**Calculated distance to the site's neighbours and substitution energy of molybdenum-doped crystals**

This entry records calculated distance to the site's neighbours and substitution energy for 9 molybdenum-doped crystals. All values were obtained with r2SCAN+D3(BJ)-ATM as implemented in the unnamed code.

```
crystal    crystal structure                      defect  mean distance to neighbours (Å)  substitution energy (eV)
Mg3Nb6O11              P-3m1  Mo-doped, cell of 40 atoms                            2.131                      1.49
SrTiO3                I4/mcm  Mo-doped, cell of 40 atoms                            1.979                      4.25
ZrB2                  P6/mmm  Mo-doped, cell of 54 atoms                            2.513                      2.64
Mg2TaN3                 C2/m  Mo-doped, cell of 36 atoms                            2.113                      3.13
NbSiC2                  P3m1  Mo-doped, cell of 32 atoms                            2.011                      0.87
NbPS4                    I-4  Mo-doped, cell of 48 atoms                            2.288                      1.12
NbB2                  P6/mmm  Mo-doped, cell of 24 atoms                            2.424                      1.43
VCu3S4                 P-43m  Mo-doped, cell of 32 atoms                            2.278                      2.23
HfW2O8                 P-3m1  Mo-doped, cell of 33 atoms                            1.764                      0.69
```

Mo-doped ZrB2 shows the largest distance to the site's neighbours, 2.513 Å, whereas Mo-doped HfW2O8 shows the smallest, 1.764 Å. The table does not suggest any clear connection between the distance to the site's neighbours and the substitution energy. The 3 crystals that contain oxygen have a mean distance to the site's neighbours of 1.958 Å, the remaining ones a mean of 2.271 Å. Although the distance to the site's neighbours is almost identical for Mo-doped Mg3Nb6O11 and Mo-doped Mg2TaN3, at 2.131 Å and 2.113 Å, their substitution energy differs markedly: 1.49 eV against 3.13 eV. For the defect energies, the defects are neutral and atoms are exchanged with the pure elements.